**Computed formation energy, band gap and reflectance at 589 nm for crystals that contain gallium**

For 14 crystals that contain gallium, we calculate the formation energy, band gap and reflectance at 589 nm with PBEsol, running the calculations in GPAW 26.7.0, and collect the results in the table below. We take the mean atomic mass straight from each formula rather than from the calculations.

```
crystal,formation energy (eV/atom),band gap (eV),mean atomic mass (u),reflectance at 589 nm (%)
Li2GaInS4 (I-42m),-0.9864,1.98,40.83,20
AlGaTeS2 (Imm2),-0.7133,1.89,57.69,27
Al3GaTe2Se2S2 (P1),-0.7038,1.75,62.79,26
AlGa3Te2Se2S2 (P1),-0.5903,1.68,71.34,30
Ga2TeS2 (I4_1md),-0.5712,2.00,66.23,29
AlGa2Ag3S6 (P31m),-0.5305,0.94,56.87,35
AlGa2Ag3S6 (P31c),-0.5302,0.96,56.87,35
Li2GaRh (F-43m),-0.4542,0.00,46.63,67
Li8AlGa3Rh4 (P-43m),-0.4522,0.00,43.96,68
Li8Al3GaRh4 (P-43m),-0.4459,0.00,38.61,69
AlGaAu2Se4 (I-4),-0.3659,0.00,100.82,34
GaInAu2S4 (I-42m),-0.3251,0.00,88.34,26
GaAs (wurtzite),-0.2986,0.39,72.32,40
Ga2Mo3 (P4/mbm),0.0338,0.00,85.46,46
```

Where the reflectance at 589 nm is higher, the band gap tends to be smaller. With a reflectance at 589 nm of 35 %, AlGa2Ag3S6 (P31c) outranks GaInAu2S4 at 26 %. Its band gap, however, comes out larger: 0.96 eV for AlGa2Ag3S6 (P31c) against 0.00 eV for GaInAu2S4. GaAs and AlGaAu2Se4 break the pattern too. GaAs has the higher reflectance at 589 nm, 40 % against 34 %, yet its band gap of 0.39 eV is larger than the 0.00 eV of AlGaAu2Se4.